### Films that contain oxygen: surface energy and mean nearest-neighbour distance

Each of the 11 films that contain oxygen below appears with its surface energy and mean nearest-neighbour distance. The values come from calculations with SevenNet-l3i5+D3(BJ) in SevenNet 0.13.0.

```json
[
  {"crystal": "La2SO2(10-11)", "crystal structure": "P-3m1", "film": "12.4 Å", "surface energy (J/m²)": 0.8, "mean nearest-neighbour distance (Å)": 2.49},
  {"crystal": "YTaO4(010)", "crystal structure": "P2/c", "film": "5.5 Å", "surface energy (J/m²)": 0.8, "mean nearest-neighbour distance (Å)": 1.96},
  {"crystal": "LaTaSiGeO8(100)", "crystal structure": "I-4m2", "film": "6.9 Å", "surface energy (J/m²)": 0.8, "mean nearest-neighbour distance (Å)": 1.79},
  {"crystal": "InCuO2(11-20)", "crystal structure": "P6_3/mmc", "film": "8.3 Å", "surface energy (J/m²)": 1.0, "mean nearest-neighbour distance (Å)": 1.91},
  {"crystal": "Zn2CdO3(010)", "crystal structure": "Imm2", "film": "5.0 Å", "surface energy (J/m²)": 1.1, "mean nearest-neighbour distance (Å)": 1.95},
  {"crystal": "In2O3(0001)", "crystal structure": "R-3c", "film": "4.8 Å", "surface energy (J/m²)": 1.3, "mean nearest-neighbour distance (Å)": 2.05},
  {"crystal": "BaLa2HfO6(001)", "crystal structure": "P2_1/c", "film": "4.4 Å", "surface energy (J/m²)": 1.3, "mean nearest-neighbour distance (Å)": 2.17},
  {"crystal": "ZrO2(100)", "crystal structure": "Pca2_1", "film": "10.6 Å", "surface energy (J/m²)": 1.5, "mean nearest-neighbour distance (Å)": 2.05},
  {"crystal": "HfO2(100)", "crystal structure": "Pca2_1", "film": "7.9 Å", "surface energy (J/m²)": 1.5, "mean nearest-neighbour distance (Å)": 2.00},
  {"crystal": "MgZnO2(11-20)", "crystal structure": "R-3m", "film": "7.6 Å", "surface energy (J/m²)": 2.1, "mean nearest-neighbour distance (Å)": 2.05},
  {"crystal": "SiO2(0001)", "crystal structure": "P3_121", "film": "5.5 Å", "surface energy (J/m²)": 2.4, "mean nearest-neighbour distance (Å)": 1.58}
]
```

The mean nearest-neighbour distance varies from crystal to crystal without any evident link to the surface energy. Averaged over the 3 crystals that contain lanthanum, the surface energy comes to 1.0 J/m², compared with 1.5 J/m² for the rest.